The following table gives calculated values of density and mean nearest-neighbour distance for 11 crystals of three elements. The calculations were carried out in VASP 6.6.1 at the r2SCAN level. The mean atomic mass in the table is not a result of the calculations but follows directly from the chemical formula.

| crystal | mean atomic mass (u) | density (g/cm³) | mean nearest-neighbour distance (Å) |
|---|---|---|---|
| AuPd2Sn (Heusler) | 132 | 13.0 | 2.799 |
| Cu6RhIr (P-6m2) | 85 | 11.5 | 2.569 |
| Al2RhRu (P2/m) | 64 | 8.1 | 2.555 |
| CdZnS2 (Pmmn) | 60 | 5.5 | 2.551 |
| SiGeSn2 (C2/m) | 85 | 5.0 | 2.537 |
| Ru3MoGe4 (R3) | 86 | 9.8 | 2.452 |
| Hf3Nb5N8 (Amm2) | 70 | 10.4 | 2.182 |
| La4Ni3O8 (I4/mmm) | 57 | 7.0 | 2.143 |
| TiBiO3 (R-3c) | 61 | 8.4 | 2.097 |
| CrTeO6 (P4/mbm) | 34 | 4.7 | 1.838 |
| Na3TaO8 (I-42m) | 31 | 4.3 | 1.763 |

Of all the crystals listed, AuPd2Sn shows the highest density (13.0 g/cm³) and Na3TaO8 the lowest (4.3 g/cm³). Crystals with a higher density tend to have a higher mean atomic mass as well, although the trend is not strict. One pair that departs from this trend is TiBiO3 and SiGeSn2. Although the density of TiBiO3 is higher (8.4 g/cm³ compared with 5.0 g/cm³), its mean atomic mass of 61 u is lower than the 85 u found for SiGeSn2. Although its atoms are heavier, SiGeSn2 is the less dense of the two, because they take up more room: the volume per atom is 27.865 Å³, against 12.098 Å³ for TiBiO3. As density is the mean atomic mass divided by the volume per atom, the larger volume accounts for the result.